### Calculated band gap and effective electron mass for crystals of four elements

The table lists the band gap and effective electron mass of 8 crystals of four elements, calculated with LAK in VASP 6.6.1. The structures come from a prior relaxation with r2SCAN. We obtain the mean atomic mass from the formula, not from the calculations.

```
crystal,band gap (eV),electron mass (mₑ),mean atomic mass (u)
BaSrZr2O6 (Pmm2),3.95,0.54,50.3
SrAgHS (P4/nmm),2.13,0.34,57.1
Lu2TaNbO8 (P2),4.11,4.03,62.6
BaCaHf2O6 (P4/mmm),4.46,0.51,63.0
Ga5SbAs3P (Cm),1.17,0.08,72.6
Cs2AgSbBr6 (Fm-3m),1.31,0.29,97.5
Ge2SnTe2Se (P3m1),0.63,0.22,99.7
Cs3SbAsI9 (P3m1),1.58,0.27,124.1
```

The band gap ranges from 0.63 eV for Ge2SnTe2Se to 4.46 eV for BaCaHf2O6. The table shows a tendency for the band gap to increase with the effective electron mass. Compare BaSrZr2O6 with BaCaHf2O6: BaSrZr2O6 has the larger effective electron mass (0.54 mₑ versus 0.51 mₑ) but the smaller band gap (3.95 eV versus 4.46 eV). The 3 crystals that contain oxygen have a mean band gap of 4.17 eV, the others one of 1.36 eV.